## Crystals of space group P3m1: calculated formation energy and density of states near the Fermi level

Here we present formation energy and density of states near the Fermi level for 14 crystals of space group P3m1, all calculated with LDA in CP2K 2026.2. Not all of these crystals are known to be makeable, since calculations of this kind cannot show that, and some exist only on paper.

| crystal | formation energy (eV/atom) | DOS within 0.2 eV of the Fermi level (states/eV per atom) |
|---|---|---|
| NaInI4 | -0.95 | 0.5 |
| GaInAsN | 0.08 | 0.3 |
| Al2CuSnS5 | -0.79 | 0.3 |
| AlSbPN | -0.11 | 0.3 |
| Ge2Se3S | -0.19 | 0.2 |
| Si3C | 0.30 | 0.2 |
| Ni3Si5Sb | -0.26 | 0.2 |
| Ga2InBiN2 | -0.16 | 0.2 |
| Al2InBiAs2 | -0.18 | 0.2 |
| Ga4SbN3 | -0.47 | 0.1 |
| AlGaAsN | -0.50 | 0.1 |
| AlGa3PN3 | -0.62 | 0.1 |
| Ga2BSb3 | 0.17 | 0.0 |
| Ga3InTe4 | -0.32 | 0.0 |

In this set, the formation energy spans -0.95 eV/atom (NaInI4) to 0.30 eV/atom (Si3C). In this table, the formation energy and the density of states near the Fermi level show no clear relation.